### Crystals that contain bismuth: mean nearest-neighbour distance and density

The following mean nearest-neighbour distance and density of 15 crystals that contain bismuth come from calculations I ran in VASP with LDA. Note on the table: the mean atomic mass is taken from the formula and is not a calculated quantity.

| crystal | mean atomic mass (u) | mean nearest-neighbour distance (Å) | density (g/cm³) |
|---|---|---|---|
| LuAl2BiO6 (P4/mmm) | 53 | 1.973 | 8.99 |
| Ga2BiN3 (P3m1) | 65 | 2.027 | 8.01 |
| BiSbTe3 (R3m) | 143 | 3.048 | 7.43 |
| MgHfBi2 (R-3m) | 155 | 2.954 | 9.95 |
| Bi4Te3S3 (P2/m) | 131 | 2.839 | 7.59 |
| Li2AgBi (Heusler) | 83 | 2.815 | 8.00 |
| InBi2N3 (P-3m1) | 96 | 2.441 | 10.69 |
| ScBiSb2Te6 (Pm) | 126 | 2.934 | 6.81 |
| In2AgBi (P4/mmm) | 137 | 3.033 | 9.69 |
| InBi (Pmmn) | 162 | 3.081 | 9.53 |
| ZrPbBi2O6 (R3) | 81 | 2.175 | 8.95 |
| K3Bi (P6_3/mmc) | 82 | 3.490 | 3.30 |
| PbBi (R-3m) | 208 | 3.181 | 10.73 |
| BiSb (rock salt) | 165 | 3.131 | 8.95 |
| BiSb6 (C2/m) | 134 | 3.053 | 7.69 |

On the whole, the mean atomic mass rises with the mean nearest-neighbour distance, though not for every pair. K3Bi and MgHfBi2 go against this: K3Bi has the larger mean nearest-neighbour distance of the two (3.490 Å against 2.954 Å), yet its mean atomic mass is lower (82 u against 155 u). Of all entries, K3Bi shows the largest mean nearest-neighbour distance (3.490 Å) and LuAl2BiO6 the smallest (1.973 Å).